Calculated Fermi velocity and density of states near the Fermi level for 10 crystals that contain copper are given in the table. The calculations used PBE as implemented in FLEUR. Before these calculations, the structures were relaxed with a different method, PBEsol. For clarity, the mean atomic mass is derived from the formula and is not a calculated result.

\begin{tabular}{lrrr}
\hline
crystal & mean Fermi velocity (×10⁵ m/s) & mean atomic mass (u) & DOS within 0.2 eV of the Fermi level (states/eV per atom) \\
\hline
NiCuIrRu (F-43m) & 2.0 & 104 & 1.186 \\
LaCu2 (P6/mmm) & 5.3 & 89 & 0.613 \\
GaNi2Cu (Heusler) & 4.9 & 63 & 0.585 \\
Al3Cu (R-3m) & 9.2 & 36 & 0.412 \\
InCu (CsCl type) & 10.8 & 89 & 0.401 \\
Al2NiCu (P2/m) & 6.7 & 44 & 0.361 \\
Cu2Pt (CdI2 type) & 8.4 & 107 & 0.347 \\
Ga2CuPt (P4/mmm) & 7.9 & 100 & 0.307 \\
LiCu (CsCl type) & 8.0 & 35 & 0.307 \\
InCu2Ag (F-43m) & 12.8 & 87 & 0.267 \\
\hline
\end{tabular}

At the upper end of the density of states near the Fermi level values is NiCuIrRu with 1.186 states/eV per atom. At the lower end is InCu2Ag with 0.267 states/eV per atom. As a rule, though not without exceptions, a higher Fermi velocity goes together with a lower density of states near the Fermi level in this table. This does not hold for InCu and Ga2CuPt. Although the Fermi velocity of InCu is higher (10.8 ×10⁵ m/s compared with 7.9 ×10⁵ m/s), its density of states near the Fermi level is higher (0.401 states/eV per atom compared with 0.307 states/eV per atom). Averaged over the 3 crystals that contain nickel, the density of states near the Fermi level is 0.711 states/eV per atom. For the rest of the table the mean is 0.379 states/eV per atom.